Calculations with PBE in GPAW provided the band gaps of 16 crystals that contain oxygen, which are presented in the following table. Prior to these calculations, all structures were relaxed with PBEsol. The column for mean atomic mass is derived from the chemical formulae rather than from the calculations.

```
crystal             mean atomic mass (u)  band gap (eV)
TiO2 (fluorite)                     26.6            1.2
Ti3InO6 (R3)                        35.4            0.0
SrCaO2 (P4/mmm)                     39.9            3.4
ScFeSb2O6 (R3m)                     44.0            0.8
ZrTiSn2O6 (P4/mmm)                  47.3            1.6
CaSnO2 (Pmma)                       47.7            0.8
CaTaSbO6 (F-43m)                    48.8            3.2
Zr2HfO6 (Immm)                      50.8            3.5
Mg2GeSn5O8 (Pm)                     52.7            0.6
TaSbO5 (Pmc2_1)                     54.7            0.3
Ta3NbO10 (Cm)                       56.8            1.7
Cs3TaNb2O9 (Cmmm)                   60.6            1.5
TaRuSn2O6 (Fm-3m)                   61.5            0.0
Fe2TeO (R-3m)                       63.8            0.0
HfO2 (P4_2/mnm)                     70.2            4.0
Ba2PbO4 (I4/mmm)                    78.0            1.5
```

Within this set, the band gap offers no reliable guide to the mean atomic mass. The mean band gap is 2.5 eV for the 3 entries that contain calcium and 1.3 eV for all other entries.